Calculated substitution energy and density of states near the Fermi level of point defects in crystals that contain antimony

Given below are substitution energy and density of states near the Fermi level of 14 point defects in crystals that contain antimony, as calculated with PBEsol using VASP.

\begin{tabular}{lrrrr}
\hline
crystal & crystal structure & defect & substitution energy (eV) & DOS within 0.4 eV of the Fermi level (states/eV per atom) \\
\hline
Ti3Sb & Pm-3n & Sn-doped, cell of 32 atoms & 0.340 & 1.5 \\
Ti2SbP & P6\_3/mmc & Sn-doped, cell of 32 atoms & 0.711 & 0.5 \\
ScNi2Sb & Heusler & Ga-doped, cell of 32 atoms & -0.041 & 0.5 \\
Ta2AgSb3 & P-4m2 & Mg-doped, cell of 24 atoms & -0.299 & 0.5 \\
AuSb2 & Pa-3 & P-doped, cell of 24 atoms & 0.461 & 0.4 \\
InSb & Cmcm & Hg-doped, cell of 24 atoms & 0.254 & 0.4 \\
CdSnSb2 & R3m & S-doped, cell of 28 atoms & 0.011 & 0.3 \\
Cu3SbS4 & I-42m & W-doped, cell of 32 atoms & -0.533 & 0.3 \\
GaSbP6 & R3m & Pb-doped, +2\% biaxial strain in the (0001) plane, cell of 32 atoms & 0.291 & 0.2 \\
InBSb2 & P-4m2 & Sn-doped, cell of 32 atoms & 0.501 & 0.2 \\
BeAuSb & P6\_3mc & Mg-doped, cell of 24 atoms & 0.030 & 0.2 \\
CaZn2Sb2 & P-3m1 & S-doped, cell of 30 atoms & -0.566 & 0.2 \\
AlBSb2 & P3m1 & Te-doped, cell of 36 atoms & 0.811 & 0.2 \\
AlInSbP & R3m & Se-doped, cell of 28 atoms & 0.095 & 0.2 \\
\hline
\end{tabular}

In this table, the substitution energy does not follow the density of states near the Fermi level in any clear way. The highest substitution energy is found for Te-doped AlBSb2 (0.811 eV), the lowest for S-doped CaZn2Sb2 (-0.566 eV). Only neutral defects are treated, and their energies refer to atoms exchanged with the pure elements.